**Calculated maximum atomic spin moment and degree of spin polarisation near the Fermi level for crystals of four elements**

The table lists the maximum atomic spin moment and degree of spin polarisation near the Fermi level of 9 crystals of four elements, all calculated with PBE in CP2K. The crystal structures had been relaxed with PBEsol before these calculations.

<table>
<tr><th>crystal</th><th>structure</th><th>max. spin moment of an atom (μB)</th><th>degree of spin polarisation (%)</th></tr>
<tr><td>MnSnPN</td><td>P3m1</td><td>2.47</td><td>22</td></tr>
<tr><td>Mn2NiCuSb2</td><td>R3m</td><td>4.54</td><td>9</td></tr>
<tr><td>Co3NiSiGe</td><td>P3m1</td><td>0.56</td><td>11</td></tr>
<tr><td>Sc2NiBiO6</td><td>R3</td><td>0.91</td><td>99</td></tr>
<tr><td>BaNbMnP2</td><td>I-4m2</td><td>2.98</td><td>18</td></tr>
<tr><td>Al4CoNiIr2</td><td>P4/mmm</td><td>0.56</td><td>25</td></tr>
<tr><td>TaFePb2O6</td><td>P4/mmm</td><td>3.69</td><td>47</td></tr>
<tr><td>ZrTiCrN3</td><td>P3m1</td><td>2.31</td><td>3</td></tr>
<tr><td>ReWPb2O6</td><td>Fm-3m</td><td>1.51</td><td>31</td></tr>
</table>

Knowing the maximum atomic spin moment of a crystal here says little about its degree of spin polarisation near the Fermi level.